The distance to the site's neighbours and change in volume per atom shown here were obtained from CHGNet 0.3.0 calculations in the chgnet package for 10 point defects in crystals that contain barium.

```
crystal,crystal structure,defect,mean distance to neighbours (Å),change in volume (%)
Ba3SrNb2O9,P-3m1,"W-doped, cell of 30 atoms",1.9150,-1.381
BaRuO3,P6_3/mmc,"Fe-doped, cell of 30 atoms",2.0504,-0.139
BaZrO3,Cmmm,"25% Nb, +1.2% biaxial strain in the (110) plane",2.0841,-1.077
Ba2MgReO6,Fm-3m,16.7% N,2.0880,1.042
BaFe2S4,P6_322,"Zn-doped, cell of 28 atoms",2.3290,3.323
BaRu2As2,I4/mmm,10% Zn,2.5920,-0.252
BaAg2Ge2,I4/mmm,25% Ga,2.7287,0.218
BaMg2Bi2,P-3m1,"8.33% In, +1.5% biaxial strain in the (0001) plane",3.0970,0.252
BaS,rock salt,25% La,3.1417,-6.949
BaClF,P4/nmm,"S-doped, cell of 24 atoms",3.3366,-0.496
```

At the top end, the change in volume per atom of Zn-doped BaFe2S4 was 3.323 %. At the bottom end was BaS with 25% La, with a change in volume per atom of -6.949 %. Sorting the crystals by change in volume per atom did not bring them into any recognisable order of distance to the site's neighbours.